Using UPET with PET-MAD-S 1.6, we calculated the formation energy, density and volume per atom of 10 crystals that contain zirconium. The table summarizes the values. The mean atomic mass column follows from the chemical formula and does not depend on the calculations.

| crystal | formation energy (eV/atom) | density (g/cm³) | volume per atom (Å³) | mean atomic mass (u) |
|---|---|---|---|---|
| Zr3HfIn4N8 (I4mm) | -0.8946 | 8.56 | 12.414 | 64 |
| Zr2HfN3 (I4/mmm) | -1.9618 | 9.30 | 11.990 | 67 |
| Zr2SiGe (Pmmm) | -0.5809 | 6.28 | 18.729 | 71 |
| ZrWN (P3m1) | -0.6687 | 11.50 | 13.915 | 96 |
| ZrAlCu (Imma) | -0.4539 | 6.26 | 16.073 | 61 |
| ZrTiSi3Ge (C222) | -0.4704 | 5.19 | 15.778 | 49 |
| Zr3Hf4C3N4 (I4mm) | -1.6347 | 10.48 | 12.221 | 77 |
| ZrTi2VC4 (Pmmm) | -0.8812 | 5.58 | 10.638 | 36 |
| ZrHfGe2 (Pmmm) | -0.5117 | 9.21 | 18.700 | 104 |
| ZrHf2Nb2N5 (I4mm) | -1.6352 | 10.23 | 11.427 | 70 |

- At the upper end of the volume per atom values is Zr2SiGe, with 18.729 Å³. At the lower end is ZrTi2VC4, with 10.638 Å³.
- The volume per atom and the formation energy mostly move in the same direction. A crystal with a larger volume per atom usually also has a higher formation energy.
- One exception: Zr2HfN3 has a larger volume per atom than ZrTi2VC4 (11.990 Å³ against 10.638 Å³), while the formation energy of Zr2HfN3 is lower (-1.9618 eV/atom against -0.8812 eV/atom).
- The same departure from the tendency is seen for Zr2SiGe relative to ZrAlCu. Zr2SiGe has a larger volume per atom, 18.729 Å³ as opposed to 16.073 Å³. Its formation energy is nevertheless lower, at -0.5809 eV/atom compared with -0.4539 eV/atom for ZrAlCu.
- The 3 crystals that contain germanium have a mean volume per atom of 17.736 Å³. For the others, the mean is 12.668 Å³.